The density of states near the Fermi level and density of crystals that contain gold

The density of states near the Fermi level and density of 6 crystals that contain gold were computed with PW91. Quantum ESPRESSO was used for all runs, and the table shows the results.

| crystal | structure | DOS within 0.2 eV of the Fermi level (states/eV per atom) | density (g/cm³) |
|---|---|---|---|
| Li2GaAu | F-43m | 0.304 | 7.670 |
| Li2TlAu | F-43m | 0.318 | 9.324 |
| MgAuSn | half-Heusler | 0.353 | 8.187 |
| AuPt | WC type | 0.537 | 19.451 |
| AuPt | CsCl type | 0.758 | 19.419 |
| AuPd4 | R-3m | 1.757 | 13.029 |

- The highest density belongs to AuPt (WC type), at 19.451 g/cm³. The lowest belongs to Li2GaAu, at 7.670 g/cm³.
- The density of states near the Fermi level and the density tend to rise together. A higher density of states near the Fermi level usually comes with a higher density.
- Compare AuPd4 with AuPt (WC type). The density of states near the Fermi level is 1.757 states/eV per atom for AuPd4 and 0.537 states/eV per atom for AuPt (WC type). The density is 13.029 g/cm³ for AuPd4 and 19.451 g/cm³ for AuPt (WC type), so it is lower for the crystal with the higher density of states near the Fermi level.

Measured volumes are usually slightly smaller than those from PW91. So the calculated densities are slightly too low.